**Formation energy and band gap of crystals of space group P1**

The numbers below are calculated, not measured. They give formation energy and band gap for 8 crystals of space group P1, from LDA runs in GPAW. The mean atomic mass is not a result of the runs. It comes from the formula.

```
crystal,formation energy (eV/atom),mean atomic mass (u),band gap (eV)
Mg4Si3GeN8,-1.3156,23,3.948
Al6GaBP8,-0.4795,31,1.198
CsZnBAsPO8,-2.1962,34,4.055
FeCoPdPtB4,-0.2640,57,0.000
GaSiGe2,0.1693,61,0.000
Mg3ZnTeSe3,-0.9892,63,1.665
Mg3Zn5Te2Se6,-0.7706,71,1.157
Cs2Ge2I2Br3Cl,-1.3483,94,0.189
```

Crystals with a larger band gap mostly have a lower formation energy. It's a tendency, not a rule. Compare Al6GaBP8 with Cs2Ge2I2Br3Cl. Al6GaBP8 has a larger band gap (1.198 eV against 0.189 eV). Its formation energy, though, is higher: -0.4795 eV/atom against -1.3483 eV/atom.

The band gaps here are from LDA, which usually puts them below measured values.